### Crystals that contain lithium: band gap, formation energy and mean nearest-neighbour distance

We start with a table of 7 crystals that contain lithium. Its columns show the band gap, formation energy and mean nearest-neighbour distance, each calculated with SIESTA at the vdW-DF-C09 level.

```
crystal    structure  band gap (eV)  formation energy (eV/atom)  mean nearest-neighbour distance (Å)
LiLa       CsCl type            0.0                       0.188                                 3.30
LiBi          P4/mmm            0.0                      -0.406                                 3.17
LiLa2Ag3        R-3m            0.0                      -0.156                                 2.94
LiSbS2        P4/mmm            0.0                      -0.836                                 2.65
LiMo3Se6       P-3m1            0.0                      -0.543                                 2.57
Li2TaNbO6         R3            3.4                      -2.889                                 1.94
LiH2N           Pccn            3.0                      -0.655                                 1.32
```

The formation energy ranges from -2.889 eV/atom for Li2TaNbO6 up to 0.188 eV/atom for LiLa. In most cases, a crystal whose formation energy is higher also has a larger mean nearest-neighbour distance. Not every pair follows this. The mean nearest-neighbour distance of LiLa2Ag3 (2.94 Å) is smaller than that of LiBi (3.17 Å), even though LiLa2Ag3 has a higher formation energy, -0.156 eV/atom against -0.406 eV/atom.